Calculated electron affinity and mean nearest-neighbour distance, sheets that contain selenium

The table lists electron affinity and mean nearest-neighbour distance for 8 sheets that contain selenium. We compute all values with PBE in GPAW.

| crystal | electron affinity (eV) | mean nearest-neighbour distance (Å) |
|---|---|---|
| P2SeS2 | 3.69 | 2.1801 |
| SiGeSn2Se6S2 | 5.55 | 2.5134 |
| PtSnSe3S | 4.69 | 2.5216 |
| AlInSe2 | 4.12 | 2.5771 |
| ZrHfTeSeS2 | 5.21 | 2.6355 |
| Ge8Te5Se3 | 3.37 | 2.6403 |
| ZrSe2 | 5.13 | 2.7010 |
| InGeBiSe4 | 4.97 | 2.7399 |

SiGeSn2Se6S2 has the largest electron affinity in the table, at 5.55 eV, and Ge8Te5Se3 the smallest, at 3.37 eV. We find no clear link between the mean nearest-neighbour distance and the electron affinity for these crystals. A close match in mean nearest-neighbour distance (2.6355 Å for ZrHfTeSeS2, 2.6403 Å for Ge8Te5Se3) goes with a clear difference in electron affinity (5.21 eV against 3.37 eV).